Summary of refractive index, density and maximum zone-centre phonon frequency without LO shift for crystals of space group P3m1 that contain oxygen

For 10 crystals of space group P3m1 that contain oxygen we calculated the refractive index, density and maximum zone-centre phonon frequency without LO shift with PBEsol in VASP. The values are set out in the following table.

\begin{tabular}{lrrr}
\hline
crystal & long-wavelength refractive index & density (g/cm³) & max. phonon at Γ, no LO shift (cm⁻¹) \\
\hline
Mg4SiSnO8 & 1.801 & 3.9 & 892.14 \\
YAlO3 & 2.022 & 4.6 & 730.35 \\
YScO3 & 2.198 & 5.0 & 555.57 \\
Zn4SiGeO8 & 1.990 & 5.3 & 887.16 \\
YGaO3 & 2.207 & 5.6 & 666.62 \\
ScGa2InO6 & 2.159 & 5.7 & 708.83 \\
LaScO3 & 2.253 & 5.7 & 575.70 \\
YInO3 & 2.247 & 6.5 & 501.14 \\
LuScO3 & 2.183 & 7.7 & 549.63 \\
LuGaO3 & 2.154 & 8.1 & 683.18 \\
\hline
\end{tabular}

The data suggest that the refractive index is generally lower for crystals with a higher maximum zone-centre phonon frequency without LO shift. Compare YGaO3 with LuScO3: maximum zone-centre phonon frequency without LO shift 666.62 cm⁻¹ against 549.63 cm⁻¹, refractive index 2.207 against 2.183. Here the higher maximum zone-centre phonon frequency without LO shift comes with a higher refractive index, contrary to the tendency. For the 4 entries that contain scandium, the mean refractive index is 2.198. The remaining entries have a mean of 2.070. Calculations of this kind do not show whether all of these crystals can be made, and some exist only on paper.